## Mean nearest-neighbour distance and shear modulus of crystals that contain phosphorus

Below you find the mean nearest-neighbour distance and shear modulus of 9 crystals that contain phosphorus. None of these values were measured. They were calculated with PBE in GPAW 26.7.0.

<table>
<tr><th>crystal</th><th>structure</th><th>mean nearest-neighbour distance (Å)</th><th>shear modulus (GPa)</th></tr>
<tr><td>Al2AsP</td><td>R3m</td><td>2.412</td><td>43.11</td></tr>
<tr><td>AlInAsP</td><td>Pmm2</td><td>2.476</td><td>34.94</td></tr>
<tr><td>LiZnP</td><td>half-Heusler</td><td>2.492</td><td>50.75</td></tr>
<tr><td>GaP</td><td>wurtzite</td><td>2.398</td><td>48.36</td></tr>
<tr><td>NaSnP</td><td>P6_3mc</td><td>2.739</td><td>18.02</td></tr>
<tr><td>YScP2O8</td><td>I-4m2</td><td>1.680</td><td>65.83</td></tr>
<tr><td>Na3P</td><td>P6_3/mmc</td><td>2.891</td><td>14.31</td></tr>
<tr><td>Al5AsP4</td><td>I-4</td><td>2.396</td><td>45.33</td></tr>
<tr><td>Na3PSe4</td><td>P-42_1c</td><td>2.528</td><td>7.80</td></tr>
</table>

Which crystal has the highest shear modulus? The answer is YScP2O8, with 65.83 GPa. The lowest shear modulus is found for Na3PSe4, with 7.80 GPa. There is a tendency in the table. Crystals with a higher shear modulus generally show a smaller mean nearest-neighbour distance. It holds for most crystals, but not necessarily for all. Be careful with this trend. For LiZnP, the shear modulus is 50.75 GPa and the mean nearest-neighbour distance is 2.492 Å. For Al2AsP, the shear modulus is 43.11 GPa and the mean nearest-neighbour distance is 2.412 Å. Here the higher shear modulus comes with a mean nearest-neighbour distance that is larger. The table contains 3 crystals that contain sodium. For these, the mean shear modulus comes to 13.38 GPa. For all others it comes to 48.05 GPa.